Formation energy and net spin moment per atom of crystals of space group I4/mmm

The formation energy and net spin moment per atom below are computed values. We got them with PBEsol in SIESTA, for 11 crystals of space group I4/mmm. The mean atomic mass is just the formula, worked out. No calculation needed.

\begin{tabular}{lrrr}
\hline
crystal & formation energy (eV/atom) & net moment per atom (μB) & mean atomic mass (u) \\
\hline
Fe3Pt2 & -0.09 & 1.75 & 112 \\
Fe3Pd2 & -0.03 & 1.75 & 76 \\
HfTiTa2O8 & -2.97 & 0.06 & 60 \\
Fe3Ni2 & -0.04 & 1.75 & 57 \\
Fe2Ni & -0.01 & 1.83 & 57 \\
Nb4VN5 & -1.39 & 0.11 & 49 \\
Sr3Ru2O7 & -2.17 & 0.29 & 48 \\
Mn3Cd2O5 & -1.24 & 1.48 & 47 \\
LaMn4Al8 & -0.30 & 0.67 & 44 \\
Mn3N2 & -0.48 & 1.31 & 39 \\
ZrTiNb2O8 & -2.93 & 0.03 & 38 \\
\hline
\end{tabular}

For the net spin moment per atom, the two ends are Fe2Ni at 1.83 μB and ZrTiNb2O8 at 0.03 μB. Put the net spin moment per atom next to the formation energy. Mostly, when one goes up, so does the other.

Here's an exception. The net spin moment per atom of Mn3Cd2O5, 1.48 μB, is larger than the 0.67 μB of LaMn4Al8. Even so, the formation energy of Mn3Cd2O5 is lower: -1.24 eV/atom, where LaMn4Al8 has -0.30 eV/atom. Mean net spin moment per atom: 1.77 μB for the 4 crystals that contain iron, 0.56 μB for the others.